Calculated volume per atom, formation energy, density of states near the Fermi level and density of crystals that contain aluminium

For 7 crystals that contain aluminium, volume per atom, formation energy, density of states near the Fermi level and density were computed at the PBE+D3(BJ) level using VASP and are summarized in the table.

```
crystal,structure,volume per atom (Å³),formation energy (eV/atom),DOS within 0.2 eV of the Fermi level (states/eV per atom),density (g/cm³)
Al2Bi2Te3,R-3m,28.38,-0.23,0.274,7.1
Al2TeSe2,R-3m,22.76,-0.63,0.176,5.0
AlInSbN,R3m,21.52,0.01,0.221,5.4
Ti2AlPd3I2,I-4m2,20.63,-0.56,0.877,7.0
AlB4As5,Fmm2,16.06,0.58,0.243,4.6
Al2GaPN4,Pmm2,12.48,-0.27,0.149,3.5
AlInO3,cubic perovskite,10.06,-1.94,0.247,6.3
```

Ti2AlPd3I2 has the highest density of states near the Fermi level in the table (0.877 states/eV per atom), and Al2GaPN4 has the lowest density of states near the Fermi level (0.149 states/eV per atom). A higher density of states near the Fermi level is mostly accompanied by a higher density. Ti2AlPd3I2 deviates from this trend: its density of states near the Fermi level (0.877 states/eV per atom) exceeds that of Al2Bi2Te3 (0.274 states/eV per atom), yet its density (7.0 g/cm³) is lower than that of Al2Bi2Te3 (7.1 g/cm³).